Below are the Poisson's ratio, band gap and Young's modulus of 12 crystals of space group C2 that contain oxygen. None of these numbers are measured. They come from PBEsol calculations done in the unnamed plane-wave code.

```
crystal     Poisson's ratio  band gap (eV)  Young's modulus (GPa)
LuYTa2O8             0.3000           4.02                 201.34
YScTa2O8             0.3164           3.81                 186.32
LaYTa2O8             0.3046           3.99                 178.60
LuScSi2O7            0.3107           4.74                 178.44
Ge2CO6               0.2735           3.66                 101.16
Ga3As2PO12           0.2369           3.49                  55.80
Si6GeSnO16          -0.1133           3.95                  49.31
Si2GeSnO8           -0.0105           3.40                  43.06
Ti2SiGeO8            0.1615           4.09                  38.53
TiSi2GeO8           -0.2008           4.47                  36.66
SnSiO4               0.2507           2.57                  32.34
Ti2SnO6              0.0318           3.67                  17.72
```

The highest Poisson's ratio in the table belongs to YScTa2O8 (0.3164), and the lowest to TiSi2GeO8 (-0.2008). In most cases, a crystal whose Young's modulus is higher also has a Poisson's ratio that is higher. The trend does not hold everywhere. Si6GeSnO16 has a higher Young's modulus than SnSiO4 (49.31 GPa vs. 32.34 GPa), and still its Poisson's ratio (-0.1133) is lower than that of SnSiO4 (0.2507). Among the crystals, 5 contain germanium. Their average Poisson's ratio is 0.0221, against 0.2502 for the rest of the table.